### Formation energy and mean nearest-neighbour distance of crystals of three elements: calculated values

Below are the formation energy and mean nearest-neighbour distance of 11 crystals of three elements, all calculated with PBE using VASP 6.6.1.

```
crystal,formation energy (eV/atom),mean nearest-neighbour distance (Å)
Co2PtSi6 (Immm),-0.466,2.345
V6AlSb (Pm-3),-0.168,2.422
CdGeAs2 (I-42d),-0.092,2.538
MgCd2O3 (Cmc2_1),-1.550,2.069
NbVO4 (I-4m2),-2.504,1.987
TaVO4 (P-4m2),-2.454,1.994
V4InC3 (P6_3/mmc),-0.482,2.154
LiMnF3 (Pccn),-2.589,1.977
Pt2SiGe (P2_1),-0.415,2.460
YGa3N4 (Pm-3m),-0.212,2.256
Ta12Ga3Ge (Fm-3),-0.090,2.670
```

At the top of the mean nearest-neighbour distance range is Ta12Ga3Ge with 2.670 Å, and at the bottom is LiMnF3 with 1.977 Å. The mean nearest-neighbour distance and the formation energy tend to move together in this set: crystals with a larger mean nearest-neighbour distance usually have a higher formation energy. The tendency does not hold for Co2PtSi6 and YGa3N4. With 2.345 Å against 2.256 Å, Co2PtSi6 has the larger mean nearest-neighbour distance, but its formation energy, -0.466 eV/atom, is lower than that of YGa3N4, -0.212 eV/atom.